For 7 crystals with the cubic perovskite structure, the table gives effective electron mass, formation energy and mean nearest-neighbour distance. The values come from MS2 calculations that I run in GPAW.

| crystal | electron mass (mₑ) | formation energy (eV/atom) | mean nearest-neighbour distance (Å) |
|---|---|---|---|
| SnPbO3 | 0.26 | -1.416 | 2.202 |
| HfPbO3 | 0.26 | -2.479 | 2.234 |
| PbZrO3 | 0.26 | -2.477 | 2.244 |
| TlPbI3 | 0.15 | -0.554 | 3.376 |
| NaPbI3 | 0.16 | -0.815 | 3.380 |
| RbPbI3 | 0.16 | -1.097 | 3.395 |
| CsPbI3 | 0.16 | -1.167 | 3.405 |

As a rule, though not a strict one, a crystal with a larger effective electron mass has a smaller mean nearest-neighbour distance. Compare RbPbI3 with TlPbI3. The effective electron mass is 0.16 mₑ for RbPbI3 and 0.15 mₑ for TlPbI3. The mean nearest-neighbour distance is 3.395 Å and 3.376 Å. So RbPbI3 has the larger effective electron mass and yet the larger mean nearest-neighbour distance. SnPbO3 has the smallest mean nearest-neighbour distance, 2.202 Å, and CsPbI3 the largest, 3.405 Å.